# Table of density, lattice parameter b and volume per atom for crystals of space group Pm that contain sulfur

The density, lattice parameter b and volume per atom in the following table are calculated values. They were obtained with PBE+D3(BJ) in VASP for 8 crystals of space group Pm that contain sulfur.

```
crystal     density (g/cm³)   b (Å)  volume per atom (Å³)
HfSn3Se3S5            5.456  3.7007                 23.63
ZrHf3Se2S6            6.068  3.6362                 22.28
V4Te2Se3S3            5.702  3.2902                 19.22
NbWSe2S2              7.220  3.2888                 19.12
VAlSe2S2              4.371  3.2869                 18.99
W4Se5S3               8.971  3.2317                 18.92
ReMoTeSeS2            8.028  3.2247                 19.06
WMo3Se3S5             6.590  3.1981                 18.25
```

With 3.7007 Å, the lattice parameter b of HfSn3Se3S5 is the largest in this table. The lattice parameter b of WMo3Se3S5, 3.1981 Å, is the smallest. In most cases, the crystals whose lattice parameter b is larger are also those whose volume per atom is larger.

VAlSe2S2 and ReMoTeSeS2 go against this tendency. The lattice parameter b is 3.2869 Å for VAlSe2S2 and 3.2247 Å for ReMoTeSeS2, so it is larger for VAlSe2S2, but the volume per atom of VAlSe2S2 is smaller: 18.99 Å³ compared with 19.06 Å³. The 3 crystals that contain tungsten have a mean lattice parameter b of 3.2395 Å, the others one of 3.4277 Å.